For 10 crystals of space group P3m1, basal-plane lattice thermal conductivity at 300 K, band gap and linear thermal expansion coefficient at 300 K as calculated with PBEsol using VASP. As is usual for PBEsol, the band gaps here are likely smaller than measured.

```json
[
  {"crystal": "YScGaN3", "basal-plane lattice thermal conductivity at 300 K (W/(m K))": 5.9, "band gap (eV)": 0.712, "linear thermal expansion at 300 K (×10⁻⁶/K)": 11},
  {"crystal": "MgBeSe2", "basal-plane lattice thermal conductivity at 300 K (W/(m K))": 16.7, "band gap (eV)": 2.554, "linear thermal expansion at 300 K (×10⁻⁶/K)": 7},
  {"crystal": "GaInBP3", "basal-plane lattice thermal conductivity at 300 K (W/(m K))": 8.8, "band gap (eV)": 0.212, "linear thermal expansion at 300 K (×10⁻⁶/K)": 6},
  {"crystal": "MgZn2S3", "basal-plane lattice thermal conductivity at 300 K (W/(m K))": 18.3, "band gap (eV)": 2.258, "linear thermal expansion at 300 K (×10⁻⁶/K)": 6},
  {"crystal": "Ga3SbP2", "basal-plane lattice thermal conductivity at 300 K (W/(m K))": 22.9, "band gap (eV)": 0.000, "linear thermal expansion at 300 K (×10⁻⁶/K)": 5},
  {"crystal": "AlIn3P4", "basal-plane lattice thermal conductivity at 300 K (W/(m K))": 34.0, "band gap (eV)": 1.042, "linear thermal expansion at 300 K (×10⁻⁶/K)": 4},
  {"crystal": "GaBPN", "basal-plane lattice thermal conductivity at 300 K (W/(m K))": 159.7, "band gap (eV)": 0.439, "linear thermal expansion at 300 K (×10⁻⁶/K)": 4},
  {"crystal": "Al4Sb3As", "basal-plane lattice thermal conductivity at 300 K (W/(m K))": 24.6, "band gap (eV)": 0.247, "linear thermal expansion at 300 K (×10⁻⁶/K)": 3},
  {"crystal": "Al3As2P", "basal-plane lattice thermal conductivity at 300 K (W/(m K))": 52.6, "band gap (eV)": 1.258, "linear thermal expansion at 300 K (×10⁻⁶/K)": 3},
  {"crystal": "Al4AsP3", "basal-plane lattice thermal conductivity at 300 K (W/(m K))": 49.6, "band gap (eV)": 1.547, "linear thermal expansion at 300 K (×10⁻⁶/K)": 3}
]
```

On the whole, the higher the basal-plane lattice thermal conductivity at 300 K, the smaller the linear thermal expansion coefficient at 300 K. For GaBPN the basal-plane lattice thermal conductivity at 300 K is higher than for Al4Sb3As (159.7 W/(m K), 24.6 W/(m K)), but the linear thermal expansion coefficient at 300 K is larger (4 ×10⁻⁶/K, 3 ×10⁻⁶/K).